### The band gap, lattice parameter a and density of crystals of space group Fm-3m that contain oxygen

The band gap, lattice parameter a and density of 12 crystals of space group Fm-3m that contain oxygen were computed with r2SCAN. VASP was used for all runs, and the table shows the results.

| crystal | band gap (eV) | a (Å) | density (g/cm³) |
|---|---|---|---|
| Sr2FeWO6 | 0.00 | 7.9314 | 6.80 |
| Ba2CoWO6 | 0.00 | 8.0894 | 7.70 |
| K2NbVO6 | 0.84 | 7.7865 | 4.47 |
| Na2NbVO6 | 0.87 | 7.6601 | 4.22 |
| Li2NbVO6 | 0.88 | 7.6195 | 3.81 |
| Ba2MnWO6 | 0.95 | 8.2138 | 7.30 |
| KLaSn2O6 | 2.27 | 8.1127 | 6.36 |
| Sr2TiPbO6 | 2.31 | 8.1396 | 6.48 |
| Ba2LuNbO6 | 3.47 | 8.3755 | 7.22 |
| Ba2LaNbO6 | 3.56 | 8.7041 | 6.07 |
| Ba2ZrGeO6 | 4.43 | 8.0922 | 6.70 |
| Sr2TaInO6 | 4.85 | 8.1880 | 6.86 |

The series Li2NbVO6 0.88 eV, Na2NbVO6 0.87 eV, K2NbVO6 0.84 eV replaces one element by the next one down its group. The band gap decreases at every step. Crystals with a larger lattice parameter a mostly have a larger band gap as well. Ba2MnWO6 and Ba2ZrGeO6 break the tendency. With 8.2138 Å, Ba2MnWO6 has a larger lattice parameter a than Ba2ZrGeO6, which has 8.0922 Å. Yet the band gap of Ba2MnWO6, 0.95 eV, is smaller than that of Ba2ZrGeO6, 4.43 eV.

These calculations do not show whether all of these crystals can be made. Some exist only on paper.